# Summary of computed density and lattice parameter b for crystals of space group Fmmm that contain silicon

The table lists the density and lattice parameter b of 9 crystals of space group Fmmm that contain silicon, calculated with PET-OMat-S in UPET 0.3.1.

| crystal | density (g/cm³) | b (Å) |
|---|---|---|
| SiSn | 4.166 | 10.0329 |
| Hf3Co4Ni2Si6 | 8.726 | 9.7112 |
| Ti6TaNbSi8 | 5.418 | 8.8744 |
| ZrMoSi | 7.199 | 8.5948 |
| TaW2Si6 | 9.427 | 7.9822 |
| W2MoSi6 | 8.548 | 7.8734 |
| Hf3TiSi2Ge2 | 9.185 | 7.6720 |
| HfTi3Si2Ge2 | 6.683 | 7.6134 |
| ScCoSi | 4.959 | 7.5777 |

The lattice parameter b and the density did not show any consistent trend with respect to each other in this set. For Hf3TiSi2Ge2 and ScCoSi, the lattice parameter b was almost equal, 7.6720 Å versus 7.5777 Å, while the density was 9.185 g/cm³ for Hf3TiSi2Ge2 and 4.959 g/cm³ for ScCoSi. The lattice parameter b was largest for SiSn (10.0329 Å) and smallest for ScCoSi (7.5777 Å).